Listed here are 16 films that contain lithium together with their band gap, mean nearest-neighbour distance and surface energy, which were obtained from PBEsol calculations in the unnamed code.

```
crystal,crystal structure,film,band gap (eV),mean nearest-neighbour distance (Å),surface energy (J/m²)
LiC6(10-10),P6/mmm,7.5 Å,0.00,1.4850,4.1
LiNbO3(11-20),R3c,7.7 Å,2.91,1.8755,1.2
LiCu2F5(001),Cmcm,9.7 Å,0.00,1.8801,0.3
Li2O(001),Pnma,8.7 Å,2.66,1.8858,0.7
Li2MgZrO4(100),I-4m2,6.3 Å,2.92,2.0433,1.0
Li3PS4(100),I-42m,11.1 Å,2.24,2.1576,0.5
LiAuAsCl(010),Pmmn,7.1 Å,0.00,2.4510,0.5
LiCl(110),rock salt,19.7 Å,5.20,2.4659,0.4
NaLiCl2(11-20),R-3m,5.6 Å,4.37,2.5228,0.4
LiMgAs(100),P4/nmm,9.8 Å,0.00,2.5504,0.9
LiMnPd2(110),Heusler,4.3 Å,0.00,2.5979,1.4
LiBr(001),rock salt,10.8 Å,4.92,2.6182,0.1
Li4CuAuSb2(11-20),R3m,11.3 Å,0.22,2.6249,0.6
Li2Ga(010),Cmcm,14.0 Å,0.00,2.6699,1.3
Li2CdAg(110),F-43m,6.9 Å,0.00,2.6961,0.8
LiAg3(0001),P6_3/mmc,11.7 Å,0.00,2.7910,0.9
```

Within this set, the mean nearest-neighbour distance does not follow the band gap in any obvious way. At the upper end of the range of mean nearest-neighbour distance lies LiAg3(0001) with 2.7910 Å, and at the lower end LiC6(10-10) with 1.4850 Å.